**Maximum atomic spin moment, volume per atom and formation energy of crystals of space group P2_1/m**

The maximum atomic spin moment, volume per atom and formation energy given here for 9 crystals of space group P2_1/m are calculated values (PBE+U, VASP 6.6.1). Unlike the other columns, the mean atomic mass was derived from the formula.

\begin{tabular}{lrrrr}
\hline
crystal & max. spin moment of an atom (μB) & volume per atom (Å³) & formation energy (eV/atom) & mean atomic mass (u) \\
\hline
Eu2SiS4 & 6.7 & 24.6 & -1.837 & 65.75 \\
CrAuF4 & 3.0 & 15.8 & -2.074 & 54.16 \\
CrReO3F2 & 3.7 & 13.9 & -2.293 & 46.31 \\
BaVF7 & 0.0 & 14.4 & -3.273 & 35.70 \\
LaV3O9 & 0.0 & 13.9 & -2.699 & 33.52 \\
VMn2CrO6 & 4.6 & 10.4 & -2.188 & 30.88 \\
SrVF7 & 0.0 & 13.1 & -3.247 & 30.17 \\
CaVF7 & 0.0 & 12.9 & -3.220 & 24.89 \\
VFeP2O8 & 4.3 & 12.1 & -2.505 & 24.73 \\
\hline
\end{tabular}

- The 6 crystals that contain vanadium have a mean maximum atomic spin moment of 1.5 μB, compared with 4.5 μB for the others.
- With some exceptions, the crystals with a larger maximum atomic spin moment are also those with a higher formation energy.
- Although the maximum atomic spin moment of VFeP2O8 (4.3 μB) is larger than that of CrAuF4 (3.0 μB), the formation energy of VFeP2O8 (-2.505 eV/atom) is lower than that of CrAuF4 (-2.074 eV/atom).